Listed below are the maximum shift of a host atom and outward shift of the neighbours of 12 point defects in crystals that contain sulfur. None of the values is taken from experiment: each was calculated with PET-OMat-S, with UPET used for the runs.

| crystal | crystal structure | defect | max. shift of a host atom (Å) | mean outward shift of neighbours (Å) |
|---|---|---|---|---|
| Zn2TeS | P-4m2 | S vacancy, cell of 31 atoms | 0.744 | 0.10 |
| Ga4Se3S | – | Se-on-Ga antisite (site 4 of 4), sheet, cell of 32 atoms | 0.540 | 0.28 |
| MgCd2S3 | P3m1 | S vacancy (next to 1 Cd and 3 Mg), cell of 23 atoms | 0.827 | -0.17 |
| MgSc2S4 | spinel | Sc vacancy, cell of 27 atoms | 0.885 | 0.25 |
| In2Cu2SeS3 | C2 | S vacancy (site 1 of 2), cell of 31 atoms | 0.618 | 0.08 |
| Cd4Te2SeS | P3m1 | Cd vacancy (next to 4 Te), cell of 31 atoms | 0.259 | -0.23 |
| WS2 | – | S-on-W antisite, sheet, cell of 36 atoms | 0.084 | 0.07 |
| Cd2SeS | P3m1 | S vacancy (site 1 of 2), cell of 31 atoms | 0.782 | -0.20 |
| Hf3SnSe2S6 | – | S vacancy (next to 2 Hf and 1 Sn), sheet, cell of 35 atoms | 0.515 | 0.20 |
| Zn2Cd2TeSe2S | P3m1 | Cd-on-Te antisite, cell of 32 atoms | 0.117 | 0.09 |
| CaS | rock salt | Ca vacancy, cell of 31 atoms | 0.088 | 0.09 |
| Pb2SeS | R-3m | Se vacancy, cell of 27 atoms | 0.219 | -0.02 |

Of the crystals listed, the Se-on-Ga antisite in Ga4Se3S has the largest outward shift of the neighbours (0.28 Å), while the Cd vacancy in Cd4Te2SeS has the smallest outward shift of the neighbours (-0.23 Å). No clear relation between the outward shift of the neighbours and the maximum shift of a host atom can be seen in this table. The table may be divided into the 4 crystals that contain cadmium and the others. The mean outward shift of the neighbours is -0.13 Å in the first group and 0.13 Å in the second.